Calculated distance to the site's neighbours, density of states near the Fermi level, substitution energy and change in volume per atom for antimony-doped crystals that contain germanium

Calculated distance to the site's neighbours, density of states near the Fermi level, substitution energy and change in volume per atom for 11 antimony-doped crystals that contain germanium are tabulated here. Method: PBEsol, program: VASP 6.6.1.

| crystal | crystal structure | defect | mean distance to neighbours (Å) | DOS within 0.4 eV of the Fermi level (states/eV per atom) | substitution energy (eV) | change in volume (%) |
|---|---|---|---|---|---|---|
| TaSi3Ge2C2 | Cm | Sb-doped, cell of 24 atoms | 2.14 | 0.21 | 2.2 | 4.946 |
| Si4GeC3 | Amm2 | Sb-doped, cell of 32 atoms | 2.41 | 0.11 | 1.8 | 1.051 |
| GeFe2O4 | spinel | Sb-doped, cell of 28 atoms | 2.06 | 0.50 | 1.8 | 3.753 |
| Si2GeC | P3m1 | Sb-doped, cell of 36 atoms | 2.48 | 0.27 | 1.6 | 1.574 |
| Ni4Si3Ge | R3 | Sb-doped, cell of 32 atoms | 2.56 | 0.41 | 1.6 | 2.501 |
| Ti3Co3Si2Ge | P-6 | Sb-doped, cell of 27 atoms | 2.63 | 0.78 | 1.6 | 2.730 |
| Si3Ge2SnC2 | P3m1 | Sb-doped, cell of 32 atoms | 2.20 | 0.17 | 1.4 | 0.750 |
| SnGeSiC | R3m | Sb-doped, cell of 28 atoms | 2.28 | 0.15 | 1.3 | 0.732 |
| AlMoGe | P3_212 | Sb-doped, cell of 27 atoms | 2.78 | 0.49 | 0.6 | 1.650 |
| Ti4AlGeC2 | P-6m2 | Sb-doped, cell of 32 atoms | 2.92 | 0.40 | 0.5 | 1.364 |
| Si7Ge3Sn2 | P3m1 | Sb-doped, cell of 36 atoms | 2.57 | 0.20 | 0.5 | -0.034 |

The distance to the site's neighbours tends to fall as the substitution energy rises, with some exceptions. The comparison between Sb-doped Ni4Si3Ge and Sb-doped SnGeSiC breaks the pattern. The substitution energy is 1.6 eV for Sb-doped Ni4Si3Ge and 1.3 eV for Sb-doped SnGeSiC, but the distance to the site's neighbours of Sb-doped Ni4Si3Ge, 2.56 Å, is larger than the 2.28 Å found for Sb-doped SnGeSiC. All defects are taken as neutral. Energies refer to exchange of atoms with the pure elements.